For 11 films that contain mercury, the surface energy, mean nearest-neighbour distance, work function and density of states near the Fermi level given here were computed with PBEsol, using Quantum ESPRESSO 7.5.

```
crystal            crystal structure    film  surface energy (J/m²)  mean nearest-neighbour distance (Å)  work function (eV)  DOS within 0.2 eV of the Fermi level (states/eV per atom)
MgHgS2(110)                   P4/mmm   5.3 Å                  0.338                                 2.59                4.94                                                      0.189
ZnCu2Hg(110)                    Pmmm   8.6 Å                  1.045                                 2.57                4.62                                                      0.344
ZnBeHg2(001)                    P2_1   6.3 Å                  0.484                                 2.40                4.32                                                      0.476
In2Hg(100)                    I4/mmm   6.8 Å                  0.544                                 3.04                4.20                                                      0.515
InHg2(100)                    I4/mmm   7.3 Å                  0.440                                 3.03                4.15                                                      0.488
CdNiHg2Pb2(11-20)               R-3m   9.3 Å                  0.546                                 2.69                4.11                                                      0.529
LaHg2(11-20)                  P6/mmm  12.5 Å                  0.993                                 3.03                3.89                                                      0.849
CaHg(110)                  CsCl type  10.5 Å                  0.677                                 3.16                3.27                                                      0.706
Ca3Hg2(100)                   P4/mbm  16.7 Å                  0.738                                 3.14                3.05                                                      0.711
NaHg(001)                       Cmcm  10.3 Å                  0.318                                 3.08                2.78                                                      0.356
BaHgPb(001)                     C2/m   6.1 Å                  0.465                                 3.19                2.70                                                      0.637
```

As a rule, though with exceptions, a crystal whose work function is larger has a smaller mean nearest-neighbour distance. Compare MgHgS2(110) with ZnBeHg2(001). The former has the larger work function, 4.94 eV against 4.32 eV, but its mean nearest-neighbour distance is larger, 2.59 Å against 2.40 Å. At 3.19 Å, the mean nearest-neighbour distance of BaHgPb(001) is the largest listed, whereas that of ZnBeHg2(001), at 2.40 Å, is the smallest.